This table holds calculated effective electron mass and formation energy for 10 crystals that contain molybdenum. The method was PBEsol, run in SIESTA. The mean atomic mass is not a calculated result. It follows from the formula.

| crystal | structure | electron mass (mₑ) | formation energy (eV/atom) | mean atomic mass (u) |
|---|---|---|---|---|
| Li12MoTeN8 | P-4m2 | 0.709 | -0.70 | 19 |
| Li12CrMoN8 | P-4m2 | 3.500 | -0.93 | 16 |
| Li12WMoN8 | P-4m2 | 2.708 | -0.97 | 22 |
| CaMoPb2O6 | Fm-3m | 0.668 | -2.04 | 65 |
| WMoO6 | P-1 | 0.792 | -2.14 | 47 |
| CaMoSnO6 | P312 | 0.694 | -2.17 | 39 |
| SrMoSnO6 | P312 | 0.694 | -2.20 | 44 |
| V2MoO8 | Cmm2 | 0.888 | -2.22 | 30 |
| CaMo2PbO8 | I-4 | 1.977 | -2.28 | 47 |
| Ta2MoO8 | Cmm2 | 0.639 | -2.59 | 53 |

Li12CrMoN8 has the largest effective electron mass in the table, at 3.500 mₑ. Ta2MoO8 has the smallest, at 0.639 mₑ. In most pairs of crystals, the one with the larger effective electron mass has the lower mean atomic mass. CaMo2PbO8 is an exception. Its effective electron mass is larger than that of Li12MoTeN8, 1.977 mₑ against 0.709 mₑ. Yet its mean atomic mass is higher, 47 u against 19 u.